Crystals of three elements: volume per atom, minimum optical phonon frequency, density and band gap

Calculated values of volume per atom, minimum optical phonon frequency, density and band gap are reported here for 16 crystals of three elements. All calculations used AM05 as implemented in Quantum ESPRESSO.

\begin{tabular}{lrrrrr}
\hline
crystal & structure & volume per atom (Å³) & min. optical phonon at Γ (cm⁻¹) & density (g/cm³) & band gap (eV) \\
\hline
CaSnO3 & cubic perovskite & 13.09 & -144.8 & 5.248 & 1.56 \\
CaTiO3 & cubic perovskite & 11.42 & -144.6 & 3.955 & 1.89 \\
KNbO3 & P4mm & 12.94 & -123.5 & 4.619 & 1.56 \\
TiCO4 & F-43m & 16.37 & -78.7 & 2.094 & 3.52 \\
NbAlO4 & P-4m2 & 9.82 & 24.4 & 5.185 & 2.23 \\
Sc2SeO2 & I4/mmm & 14.51 & 28.8 & 4.599 & 1.13 \\
GaInSb2 & P-4m2 & 31.69 & 44.7 & 5.608 & 0.00 \\
GaAlSb2 & P-4m2 & 28.96 & 58.7 & 4.877 & 0.43 \\
YInAu2 & Heusler & 20.44 & 68.9 & 12.137 & 0.00 \\
CaCdPt2 & Heusler & 18.22 & 71.2 & 12.365 & 0.00 \\
SrCu2S2 & I4/mmm & 17.14 & 79.3 & 5.401 & 0.89 \\
CsNbO3 & P4mm & 17.98 & 82.2 & 5.059 & 1.60 \\
BaZrO3 & cubic perovskite & 14.77 & 92.8 & 6.218 & 3.14 \\
LaScO3 & P3m1 & 13.71 & 130.2 & 5.618 & 3.57 \\
BaTiO3 & R3m & 12.95 & 163.3 & 5.979 & 2.46 \\
VFeP & half-Heusler & 12.20 & 309.1 & 6.248 & 0.26 \\
\hline
\end{tabular}

The data show a tendency for minimum optical phonon frequency to increase with density: entries with a higher density mostly have a higher minimum optical phonon frequency. CaSnO3 and Sc2SeO2 do not follow this tendency. CaSnO3 has the higher density (5.248 g/cm³ against 4.599 g/cm³), but its minimum optical phonon frequency is lower (-144.8 cm⁻¹ against 28.8 cm⁻¹). The comparison of GaInSb2 with CsNbO3 runs against the tendency too: density is 5.608 g/cm³ for GaInSb2 and 5.059 g/cm³ for CsNbO3, so GaInSb2 has the higher density, but minimum optical phonon frequency is 44.7 cm⁻¹ for GaInSb2 and 82.2 cm⁻¹ for CsNbO3, which makes it lower for GaInSb2. The density of BaZrO3 (6.218 g/cm³) is close to that of VFeP (6.248 g/cm³), while their minimum optical phonon frequencies are 92.8 cm⁻¹ and 309.1 cm⁻¹. Of all entries, VFeP shows the highest minimum optical phonon frequency (309.1 cm⁻¹) and CaSnO3 the lowest (-144.8 cm⁻¹).

In the phonon table, negative frequencies stand for imaginary ones. An imaginary frequency means that the structure is not stable in this form.